## Crystals of four elements: maximum atomic spin moments

For 16 crystals of four elements, the maximum atomic spin moments given here were calculated with PBEsol, using CP2K. The calculations start from structures that had been relaxed beforehand with PBE. The mean atomic mass is included for comparison. It follows from the formula and was not calculated.

\begin{tabular}{lrr}
\hline
crystal & max. spin moment of an atom (μB) & mean atomic mass (u) \\
\hline
Y2TiCoO6 (P4/mmm) & 0.72 & 38.1 \\
Fe3CoNi2P3 (Amm2) & 1.86 & 48.5 \\
HfTi2MoO8 (P422) & 1.83 & 41.5 \\
NaTiNb2O6 (P4/mmm) & 1.99 & 35.3 \\
MnFeNiPd (Pmmm) & 3.80 & 69.0 \\
SrNiSi2O6 (C2/c) & 1.65 & 29.8 \\
Ba2MoGeO6 (P4/mmm) & 0.00 & 53.9 \\
Mn3CoNi2P3 (Amm2) & 2.91 & 48.2 \\
Cs2TlFeF6 (Fm-3m) & 4.32 & 64.0 \\
CdNiSi2O6 (C2/c) & 1.65 & 32.3 \\
HfTa2CrN4 (P3m1) & 2.02 & 81.1 \\
TiTa2CrN4 (P3m1) & 2.26 & 64.7 \\
Sr2TiRuO6 (P4/mbm) & 0.00 & 42.0 \\
ZrFe3Mo3Ge6 (Cmm2) & 2.40 & 75.6 \\
Cs2VTlF6 (Fm-3m) & 2.06 & 63.5 \\
MnFe4Co3Pt2 (Pm) & 3.55 & 84.5 \\
\hline
\end{tabular}

With mean atomic masses of 64.0 u and 64.7 u, Cs2TlFeF6 and TiTa2CrN4 are almost alike in this respect, yet their maximum atomic spin moments of 4.32 μB and 2.26 μB are clearly apart. Crystals with a higher mean atomic mass mostly also have a larger maximum atomic spin moment. For Ba2MoGeO6 (mean atomic mass 53.9 u, maximum atomic spin moment 0.00 μB) and NaTiNb2O6 (mean atomic mass 35.3 u, maximum atomic spin moment 1.99 μB), the tendency fails: the higher mean atomic mass belongs to Ba2MoGeO6, yet its maximum atomic spin moment is smaller. The tendency is broken again by HfTa2CrN4 and Mn3CoNi2P3. With 81.1 u, the mean atomic mass of HfTa2CrN4 is higher than the 48.2 u of Mn3CoNi2P3, whereas its maximum atomic spin moment is smaller, at 2.02 μB compared with 2.91 μB. The 7 crystals that contain oxygen have a mean maximum atomic spin moment of 1.12 μB, and the others one of 2.80 μB.